**Minimum direct gap and mean nearest-neighbour distance, computed for crystals that contain titanium**

Calculations with PBEsol in VASP gave the minimum direct gap and mean nearest-neighbour distance of 11 crystals that contain titanium shown in the table. The mean atomic mass is not a calculated result. It follows from the chemical formula.

| crystal | structure | mean atomic mass (u) | minimum direct gap (eV) | mean nearest-neighbour distance (Å) |
|---|---|---|---|---|
| TiRuBi2O6 | R-3 | 66.3 | 0.628 | 2.0576 |
| Ti2AlTlS6 | Pmm2 | 51.9 | 0.927 | 2.2960 |
| Mg2ZrTiO6 | Fm-3m | 28.4 | 1.132 | 2.0959 |
| Rb2TiBr2Cl4 | Imm2 | 57.8 | 1.537 | 2.6441 |
| Y2TiPbO6 | R32 | 52.9 | 1.651 | 2.0328 |
| KTi2BiO6 | Amm2 | 44.0 | 2.841 | 1.9975 |
| TiO2 | P3_221 | 26.6 | 3.471 | 1.8083 |
| Hf3TiO8 | I-42m | 59.3 | 3.510 | 1.9702 |
| HfTiGe2O8 | Pm | 41.6 | 3.512 | 1.8142 |
| MgTiO3 | R-3 | 24.0 | 3.630 | 1.9011 |
| TiSi2GeO8 | P3m1 | 25.4 | 4.607 | 1.6658 |

Crystals with a larger mean nearest-neighbour distance tend to have a smaller minimum direct gap. The tendency does not hold for Rb2TiBr2Cl4 compared with TiRuBi2O6. Although Rb2TiBr2Cl4 has the larger mean nearest-neighbour distance (2.6441 Å, against 2.0576 Å for TiRuBi2O6), its minimum direct gap of 1.537 eV is larger than the 0.628 eV of TiRuBi2O6. Mean nearest-neighbour distance: maximum 2.6441 Å for Rb2TiBr2Cl4, minimum 1.6658 Å for TiSi2GeO8.